Computed change in volume per atom, density of states near the Fermi level and substitution energy for antimony-doped crystals

The table below gives calculated values of the change in volume per atom, density of states near the Fermi level and substitution energy for 18 antimony-doped crystals. All calculations used PBE+D3(BJ) as implemented in VASP 6.6.1.

```
crystal      crystal structure                                                                 defect  change in volume (%)  DOS within 0.4 eV of the Fermi level (states/eV per atom)  substitution energy (eV)
NbW2MoSe8                 Pmm2                                             Sb-doped, cell of 24 atoms                  4.49                                                       0.26                      3.35
TaNbSe2S2                P-6m2                                             Sb-doped, cell of 24 atoms                  3.33                                                       0.53                      3.83
HfTeS                    P-6m2                                             Sb-doped, cell of 24 atoms                  3.18                                                       0.45                      2.25
ZrNbMo2S8                 P3m1                                             Sb-doped, cell of 36 atoms                  2.84                                                       0.37                      3.94
TiPtSe4                  P-3m1                                             Sb-doped, cell of 24 atoms                  2.55                                                       0.25                      2.67
TiMoSeS3                  P3m1                                             Sb-doped, cell of 24 atoms                  2.53                                                       0.35                      2.07
NbMo3S8                   Pmm2                                             Sb-doped, cell of 24 atoms                  2.48                                                       0.27                      2.16
Sn2TeSeS2                 P3m1  Sb-doped, −0.75% biaxial strain in the (0001) plane, cell of 24 atoms                  2.39                                                       0.27                      0.08
Pt3Te2Se3S                P3m1                                             Sb-doped, cell of 36 atoms                  0.69                                                       0.33                      0.05
TiS2                 CdI2 type   Sb-doped, +1.5% biaxial strain in the (0001) plane, cell of 27 atoms                  0.65                                                       0.38                      1.95
TaSn2Se6                 P-3m1                                             Sb-doped, cell of 36 atoms                  0.24                                                       0.30                      0.74
TaWMo2Se8                 P3m1                                             Sb-doped, cell of 36 atoms                  0.22                                                       0.22                      1.89
TiSnTe2S2                 P3m1                                             Sb-doped, cell of 24 atoms                  0.15                                                       0.52                      0.38
ReMoTeS3                  P3m1                                             Sb-doped, cell of 24 atoms                  0.05                                                       0.27                     −0.19
ZrSnTe4                  P-3m1                                             Sb-doped, cell of 24 atoms                 −0.10                                                       0.47                      0.36
Pt4Te3Se3S2               P3m1                                             Sb-doped, cell of 36 atoms                 −0.17                                                       0.30                     −0.20
IrTe2                CdI2 type                                             Sb-doped, cell of 27 atoms                 −0.20                                                       0.55                      0.37
TiTe2                CdI2 type                                             Sb-doped, cell of 27 atoms                 −0.84                                                       0.51                      0.96
```

Comparing the change in volume per atom with the density of states near the Fermi level across the table reveals no clear trend. The density of states near the Fermi level ranges from 0.22 states/eV per atom for Sb-doped TaWMo2Se8 to 0.55 states/eV per atom for Sb-doped IrTe2. The 6 crystals that contain molybdenum have a mean density of states near the Fermi level of 0.29 states/eV per atom, compared with 0.41 states/eV per atom for the rest.

Here, the defects carry no charge, and the energies refer to exchange of atoms with the pure elements.